For 7 crystals that contain titanium, the elastic constant C12 and volume per atom are given in the following table. The values were obtained from calculations with MACE-MPA-0 in MACE 0.3.16. The column of mean atomic mass was not produced by the calculations. It is simply worked out from the formula.

```
crystal	structure	mean atomic mass (u)	C12 (GPa)	volume per atom (Å³)
TiWTe8	P422	125.25	29.31	29.122
TiAlCoPt	P4mm	82.22	186.17	13.882
Ba2TiNbS6	P-3m1	60.78	36.04	23.729
TiCdAg2O4	P-3m1	55.00	63.79	13.988
SrTiO2	R3m	41.87	88.81	16.750
ZrTi4N5	I4/m	35.27	146.69	10.185
SrMgTi2O6	Fm-3m	30.37	108.77	11.825
```

For TiAlCoPt, the elastic constant C12 is highest in the table, at 186.17 GPa. For TiWTe8, it is lowest, at 29.31 GPa. In general, the elastic constant C12 tends to be lower where the volume per atom is larger. This is a tendency, not a strict rule. The trend does not hold everywhere. Compared with ZrTi4N5, TiAlCoPt has a larger volume per atom (13.882 Å³ against 10.185 Å³), but its elastic constant C12 is higher (186.17 GPa against 146.69 GPa). If TiAlCoPt is compared with TiCdAg2O4, almost equal values of volume per atom are found, 13.882 Å³ and 13.988 Å³. The elastic constant C12 is clearly different, though: 186.17 GPa and 63.79 GPa.